For 7 crystals of space group P3m1 that contain phosphorus, we calculated the mean nearest-neighbour distance, formation energy and Fermi velocity with PBEsol in VASP 6.6.1, and the results are listed in the table. The mean atomic mass follows from the formula of each crystal and was not calculated.

```
crystal  mean nearest-neighbour distance (Å)  formation energy (eV/atom)  mean atomic mass (u)  mean Fermi velocity (×10⁵ m/s)
BAsPN                                   1.77                      0.2224                 32.68                           3.918
ZnSiP2                                  2.25                     −0.1780                 38.85                           3.828
Ni2PF                                   1.98                     −0.5901                 41.84                           1.858
MnCrGeP                                 2.31                     −0.3400                 52.63                           1.940
GaSbPN                                  2.02                     −0.0094                 59.12                          11.442
MnMoAsP                                 2.36                     −0.4472                 64.20                           3.265
FeMoBiP                                 2.42                     −0.0295                 97.94                           2.223
```

If we sort the table by mean nearest-neighbour distance, FeMoBiP comes out on top with 2.42 Å and BAsPN at the bottom with 1.77 Å. In most cases, going to a crystal with a higher mean atomic mass also brings a larger mean nearest-neighbour distance. Ni2PF and ZnSiP2 run against this: Ni2PF has the higher mean atomic mass (41.84 u against 38.85 u), yet its mean nearest-neighbour distance is smaller (1.98 Å against 2.25 Å).